The table below lists the bulk modulus, Young's modulus, Poisson's ratio and density of 10 crystals of three elements, calculated with PET-OMAD-S in UPET 0.3.1.

```
crystal           bulk modulus (GPa)  Young's modulus (GPa)  Poisson's ratio  density (g/cm³)
ZrNbN2 (Pmm2)                 261.98                 391.90           0.2507              7.8
TiRu4Si3 (Im-3m)              249.22                 325.88           0.2821              8.8
Sc4CuRu3 (Im-3m)              128.40                 139.92           0.3184              7.1
Ca5Se4S (Immm)                 50.94                  83.12           0.2280              3.7
Y2ZnCu (Heusler)               66.85                  81.94           0.2957              6.1
In2AsP (Imm2)                  69.10                  80.92           0.3048              6.5
ZnHgSe2 (P3m1)                 54.99                  51.34           0.3444              6.9
KAg3Br4 (Pm-3m)                42.04                  29.51           0.3830              5.6
CsGeI3 (R3m)                   13.30                  19.62           0.2541              4.8
CsNa3I4 (Pm-3m)                12.64                  16.30           0.2850              3.6
```

The highest density in the table belongs to TiRu4Si3, at 8.8 g/cm³, while the lowest is that of CsNa3I4, at 3.6 g/cm³. In most cases, a higher bulk modulus is accompanied by a higher density. The tendency does not hold for ZrNbN2 and TiRu4Si3. The bulk modulus is 261.98 GPa for ZrNbN2 and 249.22 GPa for TiRu4Si3, but the density of ZrNbN2, 7.8 g/cm³, is lower than the 8.8 g/cm³ of TiRu4Si3.